**Band gap and effective electron mass of crystals that contain sulfur**

The band gap and effective electron mass of 7 crystals that contain sulfur were computed at the optB86b-vdW level with VASP. The table below collects the results. The geometries had been relaxed with a different method, PBE, prior to these calculations. Unlike the other columns, the mean atomic mass was obtained from the formula alone.

```
crystal           band gap (eV)  mean atomic mass (u)  electron mass (mₑ)
Li2TaNbS6 (R3)            0.838                  48.0                0.55
Mg2ZrTiS6 (R3)            1.067                  38.0                1.39
MgPb2SeS2 (Imm2)          0.738                  97.0                0.24
Au2PbS3 (Cc)              0.336                 116.2                0.35
SnS2O6 (Pa-3)             2.056                  31.0                0.36
Zn8Te3Se2S3 (Pm)          0.793                  72.5                0.10
Ba2SI2 (Ibam)             2.638                 112.1                0.60
```

Of all entries, the band gap of Ba2SI2 was largest (2.638 eV), and that of Au2PbS3 was smallest (0.336 eV). Crystals with a larger effective electron mass mostly had a larger band gap as well. Au2PbS3 and Zn8Te3Se2S3 did not follow this tendency. Au2PbS3 had the larger effective electron mass of the two (0.35 mₑ against 0.10 mₑ), but its band gap of 0.336 eV was smaller than the 0.793 eV of Zn8Te3Se2S3.